Calculated mean nearest-neighbour distance, formation energy and minimum direct gap for crystals of four elements

So what we're looking at is mean nearest-neighbour distance, formation energy and minimum direct gap for 6 crystals of four elements, all calculated with PBEsol in VASP. These calculations do not settle whether the crystals can be made. Some of them have only ever existed on paper.

| crystal | structure | mean nearest-neighbour distance (Å) | formation energy (eV/atom) | minimum direct gap (eV) |
|---|---|---|---|---|
| KLiMoO4 | Cm | 1.9036 | -2.097 | 4.07 |
| Al4Ga3InN8 | Pm | 1.9154 | -0.961 | 2.16 |
| YAl2GaN4 | Pmmm | 2.1056 | -0.965 | 2.04 |
| SrCuBiS3 | Cmcm | 2.5324 | -0.950 | 1.61 |
| Mg3TeSeS | Imm2 | 2.5593 | -1.121 | 1.99 |
| Pb5Te2Se2S | Imm2 | 3.0412 | -0.446 | 0.20 |

Among these crystals, Pb5Te2Se2S has the largest mean nearest-neighbour distance, 3.0412 Å, while KLiMoO4 has the smallest, 1.9036 Å. Now compare minimum direct gap with mean nearest-neighbour distance: crystals with a larger minimum direct gap mostly have a smaller mean nearest-neighbour distance. Not every crystal fits, though. Mg3TeSeS has a minimum direct gap of 1.99 eV against 1.61 eV for SrCuBiS3, but its mean nearest-neighbour distance, at 2.5593 Å, is larger than the 2.5324 Å of SrCuBiS3.